For 6 crystals of space group P3m1 that contain nitrogen, the minimum optical phonon frequency, maximum zone-centre phonon frequency without LO shift, formation energy and volume per atom were calculated with PBEsol in VASP and collected in the table below.

| crystal | min. optical phonon at Γ (cm⁻¹) | max. phonon at Γ, no LO shift (cm⁻¹) | formation energy (eV/atom) | volume per atom (Å³) |
|---|---|---|---|---|
| TaV2CN2 | 161.49 | 718 | -0.9426 | 9.4 |
| GaIn3N4 | 63.40 | 647 | -0.1235 | 14.5 |
| Y3GaN4 | 93.35 | 586 | -1.2933 | 16.0 |
| TaVN | 168.71 | 590 | -0.9804 | 11.8 |
| Sc3Ga2InN6 | 75.02 | 657 | -1.0514 | 13.4 |
| InSiCN | 155.03 | 804 | -0.1151 | 12.5 |

- In most pairs of crystals, the one with the higher maximum zone-centre phonon frequency without LO shift also had the higher formation energy.
- An example that did not follow was TaV2CN2 against GaIn3N4. The maximum zone-centre phonon frequency without LO shift was 718 cm⁻¹ for TaV2CN2 and 647 cm⁻¹ for GaIn3N4, yet the formation energy of TaV2CN2 (-0.9426 eV/atom) was lower than that of GaIn3N4 (-0.1235 eV/atom).
- Averaged over the 3 crystals that contain indium, the formation energy was -0.4300 eV/atom. For the remaining crystals the mean was -1.0721 eV/atom.